Mean nearest-neighbour distance, density of states near the Fermi level and transverse speed of sound in crystals that contain copper

For 9 crystals that contain copper I give here the mean nearest-neighbour distance, density of states near the Fermi level and transverse speed of sound. The values come from my own calculations with PBEsol, run in Quantum ESPRESSO.

```json
[
  {"crystal": "LiCu2Si", "structure": "Heusler", "mean nearest-neighbour distance (Å)": 2.45, "DOS within 0.2 eV of the Fermi level (states/eV per atom)": 0.2, "transverse speed of sound (km/s)": 3.276},
  {"crystal": "NiCu3", "structure": "Cu3Au type", "mean nearest-neighbour distance (Å)": 2.50, "DOS within 0.2 eV of the Fermi level (states/eV per atom)": 0.5, "transverse speed of sound (km/s)": 2.560},
  {"crystal": "ScGaCu2", "structure": "Heusler", "mean nearest-neighbour distance (Å)": 2.64, "DOS within 0.2 eV of the Fermi level (states/eV per atom)": 0.3, "transverse speed of sound (km/s)": 2.520},
  {"crystal": "Hf3CuN4", "structure": "Pm-3m", "mean nearest-neighbour distance (Å)": 2.22, "DOS within 0.2 eV of the Fermi level (states/eV per atom)": 0.3, "transverse speed of sound (km/s)": 3.521},
  {"crystal": "Al2CuAu", "structure": "P2/m", "mean nearest-neighbour distance (Å)": 2.61, "DOS within 0.2 eV of the Fermi level (states/eV per atom)": 0.3, "transverse speed of sound (km/s)": 1.965},
  {"crystal": "TaCu2Ir", "structure": "P4/mmm", "mean nearest-neighbour distance (Å)": 2.63, "DOS within 0.2 eV of the Fermi level (states/eV per atom)": 0.9, "transverse speed of sound (km/s)": 1.982},
  {"crystal": "HfAlCu2", "structure": "Heusler", "mean nearest-neighbour distance (Å)": 2.65, "DOS within 0.2 eV of the Fermi level (states/eV per atom)": 0.3, "transverse speed of sound (km/s)": 2.407},
  {"crystal": "CuAgSn2", "structure": "P-3m1", "mean nearest-neighbour distance (Å)": 2.67, "DOS within 0.2 eV of the Fermi level (states/eV per atom)": 0.3, "transverse speed of sound (km/s)": 1.903},
  {"crystal": "CuPt", "structure": "P4/mmm", "mean nearest-neighbour distance (Å)": 2.62, "DOS within 0.2 eV of the Fermi level (states/eV per atom)": 0.9, "transverse speed of sound (km/s)": 2.075}
]
```

The transverse speed of sound ranges from 1.903 km/s for CuAgSn2 to 3.521 km/s for Hf3CuN4. On the whole, the mean nearest-neighbour distance is smaller where the transverse speed of sound is higher. The tendency does not hold for ScGaCu2 and Al2CuAu: with 2.520 km/s the transverse speed of sound of ScGaCu2 is higher than the 1.965 km/s of Al2CuAu, while the mean nearest-neighbour distance of ScGaCu2, 2.64 Å, is larger than that of Al2CuAu, 2.61 Å.